Using r2SCAN+SOC as implemented in the unnamed code, we computed the density of states near the Fermi level and distance to the site's neighbours of 8 point defects in crystals that contain cobalt. The table below summarizes these values.

| crystal | crystal structure | defect | DOS within 0.4 eV of the Fermi level (states/eV per atom) | mean distance to neighbours (Å) |
|---|---|---|---|---|
| Hf4Co7Ge6 | Im-3m | Zr-doped, cell of 34 atoms | 0.5 | 2.787 |
| TaCo3 | Cu3Au type | 25% W | 0.8 | 2.516 |
| Zr6In2Co | P-62m | Ta-doped, cell of 27 atoms | 1.0 | 3.180 |
| CoSi2 | fluorite | Bi-doped, cell of 24 atoms | 0.3 | 2.451 |
| AlCo | CsCl type | Zn-doped, cell of 32 atoms | 0.4 | 2.462 |
| AlCo2Si2 | P-3m1 | Sn-doped, cell of 45 atoms | 0.3 | 2.441 |
| VCo2WSi2 | Pmc2_1 | 25% Ni | 0.7 | 2.584 |
| Ti4Co7Ge6 | Im-3m | 8.33% Sb | 0.8 | 2.477 |

The values of the distance to the site's neighbours span from 2.441 Å, found for Sn-doped AlCo2Si2, to 3.180 Å, found for Ta-doped Zr6In2Co. There is a broad tendency for the density of states near the Fermi level to be higher in crystals whose distance to the site's neighbours is larger. An exception is Zr-doped Hf4Co7Ge6: its distance to the site's neighbours is larger than that of Ti4Co7Ge6 with 8.33% Sb (2.787 Å against 2.477 Å), yet its density of states near the Fermi level is lower (0.5 states/eV per atom against 0.8 states/eV per atom). Bi-doped CoSi2 and Ti4Co7Ge6 with 8.33% Sb have nearly the same distance to the site's neighbours (2.451 Å and 2.477 Å), but their density of states near the Fermi level differs clearly, at 0.3 states/eV per atom and 0.8 states/eV per atom.